Point defects in crystals that contain phosphorus: density of states near the Fermi level and change in volume per atom

For 8 point defects in crystals that contain phosphorus, the density of states near the Fermi level and change in volume per atom were calculated with LDA using VASP 6.6.1, and the results are collected below.

```
crystal	crystal structure	defect	DOS within 0.4 eV of the Fermi level (states/eV per atom)	change in volume (%)
LiZrSiP	P4/nmm	Cd-doped, cell of 32 atoms	0.226	1.6
ZnCdPF	P-6m2	Se-doped, cell of 32 atoms	0.051	1.5
Al5BP2N4	P3m1	Se-doped, cell of 48 atoms	0.121	0.9
Mg2SnPCl3	P4/mmm	Si-doped, cell of 28 atoms	0.100	0.6
In2Pt10AsP	Pmmm	5% Ga	0.304	0.5
TaNbAsP	Imm2	11.1% Ti	0.253	-0.2
In2SbP	P3m1	Si-doped, +0.5% biaxial strain in the (0001) plane, cell of 36 atoms	0.113	-0.4
Ga3SbAsP	P3m1	Be-doped, cell of 24 atoms	0.089	-2.9
```

The change in volume per atom ranges from -2.9 % for Be-doped Ga3SbAsP up to 1.6 % for Cd-doped LiZrSiP. The change in volume per atom and the density of states near the Fermi level vary largely independently of each other across the table. On average, the change in volume per atom comes to -0.9 % for the 3 crystals that contain arsenic and to 0.8 % for the remaining ones.